The table below lists the net spin moments per atom of 6 crystals that contain titanium, as calculated with HSE03 in VASP. The structural parameters on which these values rest were obtained in an earlier relaxation with r2SCAN. Unlike the other columns, the mean atomic mass is obtained from the formula alone and not from the calculations. The calculations do not show that every one of these crystals can be produced, and a number of them are purely hypothetical.

| crystal | mean atomic mass (u) | net moment per atom (μB) |
|---|---|---|
| TiMnO3 (R-3) | 30.16 | 0.0 |
| HfTi2VO8 (C2/m) | 37.76 | 0.1 |
| HfTi2TaO8 (C2/m) | 48.60 | 0.1 |
| Y3TiO6 (P-62m) | 41.06 | 0.1 |
| HfTi2MoO8 (C2/m) | 41.51 | 0.2 |
| HfTiCrN3 (Imm2) | 53.40 | 0.4 |

- With 0.4 μB, HfTiCrN3 shows the largest net spin moment per atom of the set, while TiMnO3, with 0.0 μB, shows the smallest.
- In general, a higher mean atomic mass goes together with a larger net spin moment per atom in this set, although the relation is not strict.
- One departure from this pattern concerns HfTi2TaO8 and HfTi2MoO8. The mean atomic mass of HfTi2TaO8 is higher (48.60 u against 41.51 u), while its net spin moment per atom is smaller (0.1 μB against 0.2 μB).